Calculated energy above the bulk, mean nearest-neighbour distance and layer spacing for sheets that contain tellurium

GPAW 26.7.0 was used with PBE+D3(BJ) to calculate energy above the bulk, mean nearest-neighbour distance and layer spacing. The calculations cover 7 sheets that contain tellurium. The table below gives the results.

```
crystal	form	energy above the bulk (J/m²)	mean nearest-neighbour distance (Å)	layer spacing (Å)
SrHfTe6	2 layers	0.525	3.060	12.64
BiAsTe2Se	3 layers	0.482	2.912	9.67
HgPbTeSe	2 layers	0.334	2.808	8.44
WTe2	3 layers	0.589	2.742	6.84
ZrHfTe2Se2	3 layers	0.492	2.736	6.37
TaTeSe	2 layers	0.641	2.662	6.54
Ni2TeSe	2 layers	0.936	2.398	5.43
```

The energy above the bulk is highest for Ni2TeSe (0.936 J/m²) and lowest for HgPbTeSe (0.334 J/m²). In this table, a larger mean nearest-neighbour distance tends to go with a lower energy above the bulk. The tendency has exceptions. The tendency does not hold for every pair. For SrHfTe6, the mean nearest-neighbour distance is larger than for HgPbTeSe (3.060 Å and 2.808 Å), but the energy above the bulk is higher (0.525 J/m² and 0.334 J/m²).